**Films with (100) faces: work function, density of states near the Fermi level and net spin moment per atom**

This table gives work function, density of states near the Fermi level and net spin moment per atom for 9 films with (100) faces, all values calculated with RPBE in SIESTA. Before these calculations, the structures were relaxed with PBE.

```
crystal           crystal structure                     film  work function (eV)  DOS within 0.2 eV of the Fermi level (states/eV per atom)  net moment per atom (μB)
NbVO4(100)                  P-42_1m                    9.4 Å                5.19                                                       0.40                       0.3
VWO4(100)                      Cmmm                   13.3 Å                4.49                                                       0.35                       0.3
Co3Ni2RhIr2(100)                  –  10 Å, Rh at the surface                4.36                                                       1.26                       1.1
AlCo3Ni2Ir2(100)                  –  10 Å, Al at the surface                4.22                                                       1.27                       0.8
Co2NiIr(100)                      –  10 Å, Co at the surface                4.20                                                       1.25                       1.2
FeCoNi(100)                    Imm2                    3.7 Å                3.79                                                       1.31                       1.8
Fe2Co5(100)                       –   8 Å, Fe at the surface                3.71                                                       1.19                       2.0
YMnAs2(100)                  P4/nmm                    7.7 Å                3.45                                                       0.54                       0.6
CaMnSi(100)                  P4/nmm                    7.9 Å                2.60                                                       0.58                       0.7
```

Density of states near the Fermi level and net spin moment per atom tend to rise together, a higher density of states near the Fermi level mostly going with a larger net spin moment per atom. The tendency does not hold for AlCo3Ni2Ir2(100) and Fe2Co5(100): the density of states near the Fermi level of AlCo3Ni2Ir2(100) is higher (1.27 states/eV per atom against 1.19 states/eV per atom), while its net spin moment per atom is smaller (0.8 μB against 2.0 μB).